We consider 11 crystals with the wurtzite structure. Their density and lattice parameter a were calculated at the PBE+D3(BJ) level with GPAW 26.7.0 and are listed in the table. The mean atomic mass in the table is not a result of the calculations but follows directly from the formula.

```
crystal  density (g/cm³)  mean atomic mass (u)  a (Å)
BiSe                7.99                   144   3.77
HgTe                7.78                   164   4.62
HgS                 7.40                   116   4.19
CdO                 6.49                    64   3.64
CuF                 5.96                    41   2.78
CuI                 5.85                    95   4.23
ZnO                 5.60                    41   3.26
GaSb                5.54                    96   4.32
GaAs                5.18                    72   4.02
ScSe                3.98                    62   3.93
AlAs                3.71                    51   4.00
```

A larger lattice parameter a is mostly accompanied by a higher mean atomic mass in this set, though not in every case. Compared with BiSe, CuI has a larger lattice parameter a (4.23 Å versus 3.77 Å) but a mean atomic mass that is lower (95 u versus 144 u), contrary to the general tendency. Among these crystals, HgTe has the largest lattice parameter a, 4.62 Å, and CuF the smallest, 2.78 Å.